# Band gap and formation energy of crystals of space group C2

This table holds band gap and formation energy for 13 crystals of space group C2. The values come from PBE calculations in VASP. No calculation enters the mean atomic mass, which follows from the formula.

| crystal | mean atomic mass (u) | band gap (eV) | formation energy (eV/atom) |
|---|---|---|---|
| SiSn2CO8 | 34 | 2.425 | -1.60 |
| RbLiBi2O4 | 72 | 2.247 | -1.36 |
| V5O12 | 26 | 0.000 | -2.29 |
| Au9HgSn2 | 184 | 0.000 | -0.02 |
| GaInAs2 | 84 | 0.000 | -0.28 |
| TiTa3Si6Ge2 | 75 | 0.000 | -0.40 |
| SrAg4PbO4 | 79 | 1.816 | -0.87 |
| Y2Sc4AlGa3In2N12 | 41 | 1.793 | -0.88 |
| Zn7Cu3 | 65 | 0.000 | -0.06 |
| YAlSi2O7 | 26 | 4.810 | -3.03 |
| Hg4GeSnSe8 | 116 | 0.319 | -0.25 |
| Ti3TaSi6Ge2 | 53 | 0.000 | -0.48 |
| MgSi2SnO7 | 28 | 3.302 | -2.48 |

The formation energy tends to be higher where the mean atomic mass is higher. Compare SrAg4PbO4 and Zn7Cu3: the mean atomic mass is 79 u against 65 u, the formation energy -0.87 eV/atom against -0.06 eV/atom, so SrAg4PbO4 combines a higher mean atomic mass with a formation energy that is lower. Averaged over the 6 crystals that contain oxygen, the formation energy is -1.94 eV/atom. The remaining crystals average -0.34 eV/atom.